Calculated with PBE in VASP, the density and volume per atom of 11 crystals of space group Fm-3m are listed here. Mean atomic masses come from the formulas, not from the calculations.

```
crystal     density (g/cm³)  volume per atom (Å³)  mean atomic mass (u)
CuMo3                   9.7                  15.0                    88
BiSe3                   7.9                  23.3                   111
In3Cd                   7.0                  27.1                   114
HfTl2F6                 6.4                  20.1                    78
BeAg2F6                 5.7                  10.9                    38
Cs2AgSbF6               4.8                  21.0                    61
BePtBr6                 4.5                  31.3                    85
Rb2NbTlF6               4.5                  21.7                    58
GaS3                    4.2                  16.6                    41
YTl2OsC6N6              4.1                  21.4                    53
Ca2SnF6                 3.7                  15.7                    35
```

Density and mean atomic mass tend to rise together in this table. An exception is BeAg2F6. Its density, 5.7 g/cm³, is higher than that of BePtBr6, 4.5 g/cm³, but its mean atomic mass, 38 u, is lower than the 85 u of BePtBr6. More room per atom explains why BePtBr6 is less dense than BeAg2F6 even with heavier atoms. Its volume per atom is 31.3 Å³, against 10.9 Å³ for BeAg2F6. CuMo3 and In3Cd are also an exception: CuMo3 has the higher density (9.7 g/cm³ against 7.0 g/cm³), yet its mean atomic mass is lower (88 u against 114 u). In3Cd has the heavier atoms but is still the less dense of the two, because they take up more room: 27.1 Å³ per atom against 15.0 Å³ for CuMo3. CuMo3 has the highest density in the table, 9.7 g/cm³. The lowest belongs to Ca2SnF6, with 3.7 g/cm³. Calculations of this kind do not establish that all of these crystals can be made. Some exist only on paper.